**Table of elastic constant C33 and refractive index for crystals of space group I-42m**

Each of the 8 crystals of space group I-42m in this table comes with its elastic constant C33 and refractive index, as calculated with PBEsol in the unnamed plane-wave code.

| crystal | C33 (GPa) | long-wavelength refractive index |
|---|---|---|
| BaNa2SiSe4 | 46.5 | 2.26 |
| Be2GaCuS4 | 140.9 | 2.60 |
| Mg2AlAgTe4 | 53.0 | 2.65 |
| Be2AlCuS4 | 146.0 | 2.48 |
| MgCu2SiS4 | 101.9 | 2.64 |
| Mg2AlCuSe4 | 78.1 | 2.51 |
| Be2InCuS4 | 129.0 | 2.64 |
| BaNa2SiS4 | 56.7 | 2.10 |

Mg2AlAgTe4 has the highest refractive index in the table, at 2.65, and BaNa2SiS4 the lowest, at 2.10. Knowing the refractive index of a crystal here tells you little about its elastic constant C33.

Whether all of these crystals can be made remains an open question that calculations of this kind do not answer, and some exist only on paper.